I ran HSE06 calculations in the unnamed code for 9 point defects in crystals that contain tantalum, and the table collects their change in volume per atom, gap between filled and empty levels and maximum atomic spin moment.

| crystal | crystal structure | defect | change in volume (%) | gap between filled and empty levels (eV) | max. spin moment of an atom (μB) |
|---|---|---|---|---|---|
| Ta2VO6 | P4_2/mnm | F-doped, cell of 36 atoms | 0.420 | 0.921 | 2.4 |
| Ta2O5 | C2/c | 12.5% Ir | -0.834 | 1.547 | 1.0 |
| ScTaO4 | P2/c | 12.5% Ir | -0.350 | 1.718 | 1.0 |
| LaTaO4 | Cmc2_1 | Sn-doped, cell of 24 atoms | -0.114 | 2.163 | 0.8 |
| TaNO | C2/m | Pb-doped, cell of 48 atoms | 1.681 | 1.628 | 0.6 |
| Ba5Ta4O15 | P-3m1 | Cs-doped, cell of 24 atoms | 1.016 | 0.000 | 0.2 |
| Ba3SrTa2O9 | P6_3/m | Cl-doped, cell of 30 atoms | 2.479 | 1.302 | 0.2 |
| Li7TaO6 | R3 | Zn-doped, cell of 28 atoms | 4.907 | 1.384 | 0.1 |
| LiTaO3 | R3c | Zn-doped, cell of 40 atoms | 0.988 | 2.170 | 0.8 |

Of all entries, Zn-doped Li7TaO6 has the largest change in volume per atom, at 4.907 %, and Ta2O5 with 12.5% Ir has the smallest, at -0.834 %. Where the maximum atomic spin moment is larger, the change in volume per atom is usually smaller. One case against the trend: for F-doped Ta2VO6 the maximum atomic spin moment is 2.4 μB and the change in volume per atom is 0.420 %, for Ta2O5 with 12.5% Ir the maximum atomic spin moment is 1.0 μB and the change in volume per atom is -0.834 %. The larger maximum atomic spin moment here comes with the larger change in volume per atom.